Values for mean nearest-neighbour distance, minimum optical phonon frequency, elastic constant C44 and elastic constant C12 of 10 crystals of space group R-3m that contain nitrogen come from MACE-MPA-0 calculations run in MACE 0.3.16.

| crystal | mean nearest-neighbour distance (Å) | min. optical phonon at Γ (cm⁻¹) | C44 (GPa) | C12 (GPa) |
|---|---|---|---|---|
| MgTl2N2 | 2.3374 | 44 | 18 | 64.03 |
| GaBiN2 | 2.2997 | -190 | 54 | 169.01 |
| Sc5In2N7 | 2.2742 | 65 | 96 | 112.57 |
| Zr2Hf3N5 | 2.2582 | 71 | 151 | 171.96 |
| YSc2Ga2N5 | 2.2228 | 71 | 77 | 129.91 |
| Ta3CrN4 | 2.1478 | -50 | 102 | 219.43 |
| Sc2AlGa2N5 | 2.1439 | 76 | 99 | 141.24 |
| Zr5SnN8 | 2.1392 | 35 | 42 | 119.13 |
| MgGa2N2 | 2.0841 | 72 | 20 | 59.34 |
| CdCN2 | 1.5291 | 153 | 17 | 62.43 |

Crystals with a higher elastic constant C44 mostly have a higher elastic constant C12 too. One exception is Sc5In2N7. Its elastic constant C44 is higher than that of GaBiN2 (96 GPa vs 54 GPa), but its elastic constant C12 is lower (112.57 GPa vs 169.01 GPa). Zr2Hf3N5 tops the table in elastic constant C44 with 151 GPa, while CdCN2 sits at the bottom with 17 GPa. Any negative phonon frequency in the table is really an imaginary frequency, so this form of the structure is not stable.